# Crystals of space group I-4m2: band gap on the k-point mesh, volume per atom and formation energy

Using VASP with PBE+U, we calculated the band gap on the k-point mesh, volume per atom and formation energy of 7 crystals of space group I-4m2. The table summarises these values. Zero stands for any gap under 0.1 eV. The mean atomic mass is not a calculated result. It follows directly from the chemical formula.

| crystal | gap on the k-point mesh (eV) | mean atomic mass (u) | volume per atom (Å³) | formation energy (eV/atom) |
|---|---|---|---|---|
| MnZnCr4O8 | 2.82 | 33 | 11.1 | −2.30 |
| Mn5CuO8 | 0.00 | 33 | 11.4 | −1.86 |
| TiMn4SnO8 | 0.85 | 37 | 12.4 | −2.34 |
| Ho2VPO8 | 3.01 | 45 | 12.9 | −3.36 |
| SmV2BiO8 | 3.07 | 49 | 14.7 | −2.67 |
| LaV2BiO8 | 3.27 | 48 | 15.3 | −2.69 |
| Na4MnF7 | 1.85 | 23 | 15.5 | −2.87 |

The band gap on the k-point mesh ranges from 0.00 eV for Mn5CuO8 up to 3.27 eV for LaV2BiO8. Crystals with a larger band gap on the k-point mesh mostly have a higher mean atomic mass as well, although this is a tendency rather than a strict rule. Not every pair follows this. Although MnZnCr4O8 has a larger band gap on the k-point mesh than TiMn4SnO8 (2.82 eV against 0.85 eV), its mean atomic mass is lower (33 u against 37 u). The 3 crystals that contain vanadium have a mean band gap on the k-point mesh of 3.12 eV, while the others have a mean of 1.38 eV.